**Computed density, effective electron mass, volume per atom and formation energy for crystals of space group P6_3/mmc**

This table brings together 6 crystals of space group P6_3/mmc and reports their density, effective electron mass, volume per atom and formation energy, which we compute with PBEsol in GPAW.

| crystal | density (g/cm³) | electron mass (mₑ) | volume per atom (Å³) | formation energy (eV/atom) |
|---|---|---|---|---|
| RbBiTe2 | 6.1 | 0.142 | 37.641 | -0.588 |
| Li3P | 1.5 | 0.288 | 14.638 | -0.697 |
| CsLiSe2 | 4.0 | 0.521 | 30.575 | -0.675 |
| AlAuO2 | 9.5 | 0.533 | 11.226 | -1.899 |
| AlCuO2 | 5.1 | 0.671 | 10.023 | -2.083 |
| Ba3ReH7 | 5.1 | 2.076 | 17.807 | -0.402 |

Crystals with a higher formation energy tend to have a larger volume per atom as well. Compare Ba3ReH7 with RbBiTe2: the formation energy of Ba3ReH7, -0.402 eV/atom, exceeds that of RbBiTe2, -0.588 eV/atom, yet the volume per atom of Ba3ReH7, 17.807 Å³, is smaller than the 37.641 Å³ of RbBiTe2. AlCuO2 has the lowest formation energy of the set and Ba3ReH7 the highest, with -2.083 eV/atom and -0.402 eV/atom.